We calculated the band gap, volume per atom and density of 14 crystals that contain oxygen with PBE, using CP2K 2026.2, and collected the results in the table below.

| crystal | band gap (eV) | volume per atom (Å³) | density (g/cm³) |
|---|---|---|---|
| Si2SnCO8 (P3) | 2.54 | 15.230 | 2.9 |
| HfSnPb2O6 (Pmm2) | 1.97 | 14.416 | 9.3 |
| BaRuO3 (P6_3/mmc) | 0.00 | 14.131 | 6.7 |
| Ca2ZrSnO6 (P4/mmm) | 2.27 | 13.990 | 4.6 |
| SrHfO3 (P4/mbm) | 3.72 | 13.901 | 7.5 |
| TiTaPb2O6 (Pmm2) | 0.00 | 13.057 | 9.4 |
| GeSiO3 (Amm2) | 2.75 | 12.180 | 4.1 |
| SrHfTi2O6 (P4/mmm) | 0.00 | 11.793 | 6.4 |
| YTiO3 (cubic perovskite) | 0.00 | 11.771 | 5.2 |
| NbWO4 (Pmn2_1) | 0.00 | 11.627 | 8.1 |
| HfO2 (Pbca) | 4.01 | 11.475 | 10.2 |
| TaIrO4 (Cmmm) | 0.00 | 11.397 | 10.6 |
| ScAl2FeO6 (P-3m1) | 0.52 | 10.339 | 4.0 |
| Ti2AlCuO6 (R3) | 1.04 | 10.075 | 4.7 |

For HfSnPb2O6 and TiTaPb2O6, the density was almost equal (9.3 g/cm³ against 9.4 g/cm³), whereas the band gap differed clearly (1.97 eV against 0.00 eV). No clear relation between the density and the band gap was found in this table. For the 4 crystals that contain titanium, the mean band gap came to 0.26 eV. For the remaining crystals it came to 1.78 eV.

PBE usually gives volumes slightly larger than measured, and therefore densities slightly too low. It should be kept in mind that such calculations did not determine whether each of these crystals can be made, as some are purely hypothetical.